For 10 sulfur vacancies, the table gives the maximum shift of a host atom, defect formation energy and outward shift of the neighbours as calculated with PBEsol in VASP.

| crystal | crystal structure | defect | max. shift of a host atom (Å) | defect formation energy (eV) | mean outward shift of neighbours (Å) |
|---|---|---|---|---|---|
| CuAsS | Pnma | S vacancy, cell of 23 atoms | 0.507 | 2.0 | 0.3 |
| CuRh2S4 | spinel | S vacancy, cell of 27 atoms | 0.463 | 2.1 | 0.1 |
| PdSeS | P2_1/c | S vacancy, cell of 23 atoms | 0.534 | 2.2 | 0.0 |
| CdZnS2 | P-4m2 | S vacancy, cell of 31 atoms | 0.649 | 2.7 | -0.1 |
| Cd4Se3S | P3m1 | S vacancy, cell of 31 atoms | 0.767 | 2.7 | -0.2 |
| Cd2TeS | R3m | S vacancy (site 1 of 2), cell of 31 atoms | 1.010 | 2.7 | -0.2 |
| MgZnCd2S4 | P3m1 | S vacancy (next to 1 Cd and 3 Mg), cell of 31 atoms | 0.792 | 3.5 | -0.2 |
| K2Sb4S7 | C2/c | S vacancy (site 1 of 4), cell of 25 atoms | 0.471 | 1.4 | -0.3 |
| Zn2Cd2SeS3 | Pm | S vacancy (site 1 of 3), cell of 31 atoms | 0.625 | 2.1 | -0.3 |
| ZnS | R3m | S vacancy (site 4 of 7), cell of 41 atoms | 0.585 | 2.0 | -0.3 |

The maximum shift of a host atom ranges from 0.463 Å for the S vacancy in CuRh2S4 to 1.010 Å for the S vacancy in Cd2TeS. On the whole, the maximum shift of a host atom is larger where the defect formation energy is higher. One exception is the S vacancy in CuRh2S4 compared with the S vacancy in CuAsS: a higher defect formation energy (2.1 eV against 2.0 eV), but a smaller maximum shift of a host atom (0.463 Å against 0.507 Å). Averaged over the 5 crystals that contain cadmium, the maximum shift of a host atom is 0.769 Å. For the others it is 0.512 Å.